Here 6 crystals of space group I-42d that contain sulfur are listed with density, lattice parameter c and formation energy. These values were calculated in CP2K with optB88-vdW. The mean atomic mass is not a calculated result. It follows from the formula.

```
crystal,mean atomic mass (u),density (g/cm³),c (Å),formation energy (eV/atom)
SiS2,31,2.3,8.874,-0.788
LiGaS2,35,2.9,10.450,-1.207
MgCdS2,50,3.4,11.711,-1.186
GaCuS2,49,4.2,10.665,-0.722
AgGaS2,60,4.5,10.540,-0.645
GaAuS2,83,6.3,10.774,-0.469
```

In most pairs of crystals, the one with the higher mean atomic mass also has the larger lattice parameter c. Compare AgGaS2 with MgCdS2. The mean atomic mass of AgGaS2 is higher: 60 u against 50 u. The lattice parameter c of AgGaS2 is smaller: 10.540 Å against 11.711 Å. At 11.711 Å, MgCdS2 has the largest lattice parameter c in the table. At the other end stands SiS2, with 8.874 Å.